Listed below are 11 point defects in crystals that contain germanium with their maximum gap near the Fermi level and maximum atomic spin moment, calculated in CP2K 2026.2 at the PBE+D3(BJ) level. Before these calculations, all structures had been relaxed with PBEsol.

| crystal | crystal structure | defect | max. gap near the Fermi level (eV) | max. spin moment of an atom (μB) |
|---|---|---|---|---|
| Ge3N4 | I-43d | C-doped, cell of 28 atoms | 1.048 | 0.7 |
| Si2GeN4 | Cc | N interstitial, cell of 29 atoms | 1.109 | 0.5 |
| GeAsSe | – | As-on-Ge antisite (site 1 of 2), sheet, cell of 24 atoms | 1.147 | 0.2 |
| SiGeSn2O8 | Cmm2 | Sn vacancy (site 1 of 2), cell of 23 atoms | 1.355 | 0.6 |
| In2Ge2O7 | Fd-3m | Mg-doped, cell of 44 atoms | 1.446 | 0.1 |
| GeTe2O6 | P2_1/c | Cl-doped, cell of 36 atoms | 1.813 | 0.8 |
| SiGeO4 | Pc | Si vacancy, cell of 23 atoms | 2.172 | 1.0 |
| Si2GeO6 | C2 | H interstitial, cell of 37 atoms | 2.469 | 0.8 |
| GeC3O8 | C2 | 12.5% N | 2.627 | 0.9 |
| Si5GeN8 | Pm | C-doped, cell of 28 atoms | 2.897 | 0.8 |
| Si3GeO8 | C2 | Si vacancy (site 2 of 2), cell of 47 atoms | 3.016 | 0.9 |

In the table, the maximum gap near the Fermi level of the Si vacancy in Si3GeO8 (3.016 eV) is the largest, and that of C-doped Ge3N4 (1.048 eV) the smallest. In most cases, a larger maximum gap near the Fermi level goes with a larger maximum atomic spin moment. The tendency does not hold for Mg-doped In2Ge2O7 compared with C-doped Ge3N4. Although the maximum gap near the Fermi level of Mg-doped In2Ge2O7 is larger, at 1.446 eV against 1.048 eV, its maximum atomic spin moment of 0.1 μB is smaller than the 0.7 μB of C-doped Ge3N4.